# Crystals of space group P-6m2 that contain nitrogen: density, degree of spin polarisation near the Fermi level, mean nearest-neighbour distance and net spin moment per atom

We begin with a table of 8 crystals of space group P-6m2 that contain nitrogen and their density, degree of spin polarisation near the Fermi level, mean nearest-neighbour distance and net spin moment per atom. The values come from calculations with PBE, carried out in the unnamed plane-wave code.

| crystal | density (g/cm³) | degree of spin polarisation (%) | mean nearest-neighbour distance (Å) | net moment per atom (μB) |
|---|---|---|---|---|
| La2Mn2N3Cl3 | 4.42 | 15.5 | 2.303 | 0.74 |
| Sc2Fe2N3Cl3 | 3.64 | 62.8 | 2.179 | 0.69 |
| Mn2In2N3Cl3 | 4.75 | 66.9 | 2.239 | 0.67 |
| Sc2Co2N3Cl3 | 3.88 | 36.1 | 2.162 | 0.39 |
| TiPbN2 | 7.58 | 46.6 | 2.231 | 0.25 |
| Nb3CrC2N2 | 7.56 | 13.5 | 2.170 | 0.25 |
| Sc2Ni2Br3N3 | 4.82 | 14.3 | 2.217 | 0.24 |
| Sc2Ni2I3N3 | 5.45 | 24.2 | 2.305 | 0.13 |

Of all the crystals listed, Sc2Ni2I3N3 has the largest mean nearest-neighbour distance, at 2.305 Å. The smallest mean nearest-neighbour distance belongs to Sc2Co2N3Cl3, at 2.162 Å. For these crystals the density does not follow the mean nearest-neighbour distance in any clear way.